Crystals that contain silicon: density of states near the Fermi level, degree of spin polarisation near the Fermi level and net spin moment per atom

The table collects AM05 results from SIESTA 5.4.2 for the density of states near the Fermi level, degree of spin polarisation near the Fermi level and net spin moment per atom of 12 crystals that contain silicon. The structures come from a prior relaxation with PBEsol.

```
crystal     structure  DOS within 0.2 eV of the Fermi level (states/eV per atom)  degree of spin polarisation (%)  net moment per atom (μB)
Fe2SiGe          P2_1                                                      0.931                             40.2                      0.46
LaMnSi         P4/nmm                                                      0.795                             62.5                      0.58
CoNiW2Si2        R-3m                                                      0.637                              6.0                      0.20
LaMnSi2          Cmcm                                                      0.475                             23.5                      0.45
FeSi        rock salt                                                      1.413                             57.6                      0.52
CoNiMo2Si2       R-3m                                                      1.092                             16.1                      0.20
CrCo2Si       Heusler                                                      0.620                             92.0                      1.00
MnSi            P2_13                                                      0.754                             26.2                      0.44
NbMnSi2          P2_1                                                      0.705                              4.4                      0.21
VCo2Si        Heusler                                                      1.252                              5.8                      0.58
Mn2SiGe          P2_1                                                      0.755                             32.7                      0.48
MnCo2Si       Heusler                                                      0.319                             91.6                      1.25
```

A higher degree of spin polarisation near the Fermi level largely goes together with a larger net spin moment per atom, though not for every pair of crystals. MnSi departs from this trend: its degree of spin polarisation near the Fermi level is higher than that of VCo2Si (26.2 % against 5.8 %), yet its net spin moment per atom is smaller (0.44 μB against 0.58 μB).